The table covers 17 films with (110) faces that contain chlorine. For each one it lists the ionisation energy, band gap and electron affinity, as calculated in VASP with PBEsol.

| crystal | crystal structure | film | ionisation energy (eV) | band gap (eV) | electron affinity (eV) |
|---|---|---|---|---|---|
| Rb4HCl3(110) | P4/mmm | 6.5 Å | 3.96 | 3.0 | 0.92 |
| Cu5I2Cl3(110) | – | 9 Å, I at the surface | 4.60 | 0.8 | 3.79 |
| Cu5Cl3F2(110) | – | 9 Å, F at the surface | 4.82 | 0.7 | 4.14 |
| CsTlICl(110) | P4mm | 13.7 Å | 4.88 | 2.9 | 2.01 |
| LiAgCl2(110) | P4/mmm | 8.0 Å | 4.91 | 1.3 | 3.65 |
| AgCl(110) | – | 10 Å, Ag at the surface | 5.46 | 0.8 | 4.67 |
| CsRbCl2(110) | P4/mmm | 10.1 Å | 5.79 | 4.6 | 1.18 |
| Cu2Ag3Cl5(110) | – | 10 Å, Cu at the surface | 5.89 | 0.6 | 5.32 |
| Cs2TiBr2Cl4(110) | Imm2 | 6.0 Å | 6.29 | 1.9 | 4.36 |
| Li3ICl2(110) | I4/mmm | 8.2 Å | 6.45 | 4.9 | 1.55 |
| Na2BrCl(110) | P4/mmm | 5.8 Å | 6.69 | 4.7 | 1.99 |
| Na3BrCl2(110) | I4/mmm | 5.7 Å | 6.70 | 4.8 | 1.91 |
| K2PtCl6(110) | Fm-3m | 6.9 Å | 6.93 | 2.1 | 4.86 |
| NaLiCl2(110) | P4/mmm | 5.4 Å | 6.94 | 5.4 | 1.54 |
| CsLi2Cl3(110) | Cmcm | 14.6 Å | 6.95 | 5.3 | 1.60 |
| CaBrCl(110) | P2/m | 7.1 Å | 7.04 | 4.6 | 2.46 |
| ZnCl2(110) | I-42d | 7.8 Å | 7.65 | 3.8 | 3.83 |

Compare electron affinity and band gap and you find that the larger the electron affinity, the smaller the band gap, in most but not all cases. A counterexample is Na3BrCl2(110), which has a larger electron affinity than Rb4HCl3(110) (1.91 eV against 0.92 eV) and still a band gap that is larger (4.8 eV against 3.0 eV). The largest band gap in the table belongs to NaLiCl2(110), at 5.4 eV, and the smallest to Cu2Ag3Cl5(110), at 0.6 eV.